Films with (100) faces and their work function and density of states near the Fermi level

The table below lists work function and density of states near the Fermi level for 10 films with (100) faces, all calculated with revPBE in Quantum ESPRESSO. The crystal structures had been relaxed with PBE before these calculations.

```
crystal	crystal structure	film	work function (eV)	DOS within 0.2 eV of the Fermi level (states/eV per atom)
W2MoSi6(100)	C2/m	11.8 Å	4.66	0.35
Ni2SiGe(100)	Pmn2_1	10.2 Å	4.55	0.40
VO2(100)	rutile	11.5 Å	5.70	0.46
Al6Co(100)	–	9 Å, Al at the surface	4.05	0.47
BaAl4(100)	–	9 Å, Al at the surface	3.39	0.50
ZrHfSi2(100)	P2_1/m	10.6 Å	3.52	0.51
Sn(100)	I4_1/amd	11.9 Å	3.92	0.55
Y2AlSi2(100)	Immm	12.2 Å	3.48	0.60
RhIrO4(100)	Cmmm	12.8 Å	6.21	0.71
TiAu3(100)	I4/mmm	8.5 Å	4.58	0.74
```

Sorting the table by density of states near the Fermi level does not bring the work functions into any clear order. Between W2MoSi6(100), at 0.35 states/eV per atom, and TiAu3(100), at 0.74 states/eV per atom, lie all other densities of states near the Fermi level of the table.